# Summary of Young's modulus and Fermi velocity in crystals of three elements

Below are 8 crystals of three elements with their Young's modulus and Fermi velocity, all computed at the r2SCAN level using the unnamed plane-wave code.

| crystal | structure | Young's modulus (GPa) | mean Fermi velocity (×10⁵ m/s) |
|---|---|---|---|
| SrCdSi | P-6m2 | 76 | 4.34 |
| NiCu2Ag | I4/mmm | 131 | 6.12 |
| TiGa2Ag | P-6m2 | 146 | 3.90 |
| AlNi2W | Heusler | 162 | 4.26 |
| Al2RhMo | P4/mmm | 258 | 6.10 |
| Mo2AsP | P-6m2 | 324 | 5.87 |
| LiCo2Si | Heusler | 330 | 5.39 |
| Mo2SiC | P-6m2 | 389 | 4.51 |

Comparing Young's modulus with Fermi velocity across the table reveals no clear pattern. Averaged over the 3 entries that contain molybdenum, the Young's modulus is 324 GPa. For the rest it is 169 GPa. The highest Young's modulus in the table belongs to Mo2SiC (389 GPa), the lowest to SrCdSi (76 GPa).